The mean nearest-neighbour distance and density of states near the Fermi level of 6 films that contain palladium follow. They were calculated with Quantum ESPRESSO 7.5, using PBEsol.

```
crystal,crystal structure,film,mean nearest-neighbour distance (Å),DOS within 0.2 eV of the Fermi level (states/eV per atom)
PdS(11-20),NiAs type,10.8 Å,2.4358,0.52
PdSe2(010),Pa-3,12.5 Å,2.4587,0.46
Li2GaPd(110),F-43m,6.4 Å,2.5133,0.50
TiPdGe(10-10),P-62m,15.1 Å,2.5374,0.75
CoNiPd2(110),Pmmm,6.4 Å,2.5457,1.42
MnPdTe2(10-10),P-3m1,10.7 Å,2.7403,0.53
```

In most cases a higher density of states near the Fermi level goes with a larger mean nearest-neighbour distance. This is a tendency, not a law. Not every pair fits. For PdS(11-20) the density of states near the Fermi level is 0.52 states/eV per atom and the mean nearest-neighbour distance is 2.4358 Å. For PdSe2(010) they are 0.46 states/eV per atom and 2.4587 Å. The mean nearest-neighbour distance of PdS(11-20) is smaller, although its density of states near the Fermi level is higher. The density of states near the Fermi level is highest for CoNiPd2(110), 1.42 states/eV per atom, and lowest for PdSe2(010), 0.46 states/eV per atom.